# Table: change in volume per atom, distance to the site's neighbours and substitution energy, silicon-doped crystals that contain nitrogen

For each of 7 silicon-doped crystals that contain nitrogen, the change in volume per atom, distance to the site's neighbours and substitution energy were calculated with PET-OMat-S, using UPET, and are entered in the table.

```
crystal	crystal structure	defect	change in volume (%)	mean distance to neighbours (Å)	substitution energy (eV)
GaN	zinc blende	Si-doped, cell of 32 atoms	-1.43	1.80	-1.142
Ge3N4	P6_3/m	Si-doped, cell of 28 atoms	-1.49	1.76	-2.390
YN	rock salt	Si-doped, cell of 54 atoms	2.27	2.64	5.688
AlN	rock salt	Si-doped, cell of 54 atoms	-0.78	1.96	1.804
AlGa3As2N2	P3m1	Si-doped, cell of 32 atoms	-0.87	2.38	0.898
Al6C3N2	R-3m	Si-doped, cell of 44 atoms	3.43	2.29	3.616
YSc2AlN4	P2/m	Si-doped, cell of 32 atoms	0.08	2.13	2.063
```

The highest substitution energy in the table is that of Si-doped YN (5.688 eV), the lowest that of Si-doped Ge3N4 (-2.390 eV). There is a general tendency here for a larger change in volume per atom to go with a higher substitution energy. Against the trend, Si-doped Al6C3N2 has a substitution energy of 3.616 eV, lower than the 5.688 eV of Si-doped YN, even though its change in volume per atom of 3.43 % is larger than the 2.27 % of Si-doped YN. Defects are neutral. Energies refer to atoms exchanged with the pure elements.